### Overview of the density, formation energy and volume per atom of crystals of three elements

The table below lists the density, formation energy and volume per atom of 11 crystals of three elements, which I calculated with PET-MAD-S 1.6+D3(BJ) in UPET.

```json
[
  {"crystal": "AlGa4N5 (R3m)", "density (g/cm³)": 5.6, "formation energy (eV/atom)": -0.9127, "volume per atom (Å³)": 11.09},
  {"crystal": "Ga7InAs8 (P3m1)", "density (g/cm³)": 5.4, "formation energy (eV/atom)": -0.4077, "volume per atom (Å³)": 23.15},
  {"crystal": "NaBiS2 (Cmmm)", "density (g/cm³)": 5.3, "formation energy (eV/atom)": -0.9741, "volume per atom (Å³)": 23.32},
  {"crystal": "BaSrSi4 (C222_1)", "density (g/cm³)": 3.9, "formation energy (eV/atom)": -0.4528, "volume per atom (Å³)": 23.85},
  {"crystal": "Ga4SbAs3 (Amm2)", "density (g/cm³)": 5.4, "formation energy (eV/atom)": -0.3627, "volume per atom (Å³)": 23.92},
  {"crystal": "Al2SbP (R3m)", "density (g/cm³)": 3.5, "formation energy (eV/atom)": -0.3746, "volume per atom (Å³)": 24.42},
  {"crystal": "Ga4Te3Se (P-6m2)", "density (g/cm³)": 5.3, "formation energy (eV/atom)": -0.4829, "volume per atom (Å³)": 28.75},
  {"crystal": "Sb2Te2Se (R-3m)", "density (g/cm³)": 6.2, "formation energy (eV/atom)": -0.2176, "volume per atom (Å³)": 31.07},
  {"crystal": "BiSbTe3 (P2_1/m)", "density (g/cm³)": 7.0, "formation energy (eV/atom)": -0.2236, "volume per atom (Å³)": 34.06},
  {"crystal": "Bi4Sb2Te9 (C2/m)", "density (g/cm³)": 7.2, "formation energy (eV/atom)": -0.2457, "volume per atom (Å³)": 34.35},
  {"crystal": "SbTeI (P3m1)", "density (g/cm³)": 5.8, "formation energy (eV/atom)": -0.4036, "volume per atom (Å³)": 36.08}
]
```

The volume per atom ranges from 11.09 Å³ for AlGa4N5 to 36.08 Å³ for SbTeI. The formation energy and the volume per atom mostly rise together in this table: a higher formation energy usually goes with a larger volume per atom. For Sb2Te2Se and SbTeI, the trend is reversed: Sb2Te2Se has the higher formation energy of the two (-0.2176 eV/atom and -0.4036 eV/atom), but the volume per atom of Sb2Te2Se (31.07 Å³) is smaller than that of SbTeI (36.08 Å³). I also find the tendency broken for Ga7InAs8 and Ga4Te3Se. Here Ga7InAs8 has a formation energy of -0.4077 eV/atom and Ga4Te3Se one of -0.4829 eV/atom, so the formation energy of Ga7InAs8 is higher, but the volume per atom of Ga7InAs8 is smaller, at 23.15 Å³ against 28.75 Å³. Ga7InAs8 and SbTeI have nearly the same formation energy (-0.4077 eV/atom and -0.4036 eV/atom), but clearly different volumes per atom (23.15 Å³ and 36.08 Å³).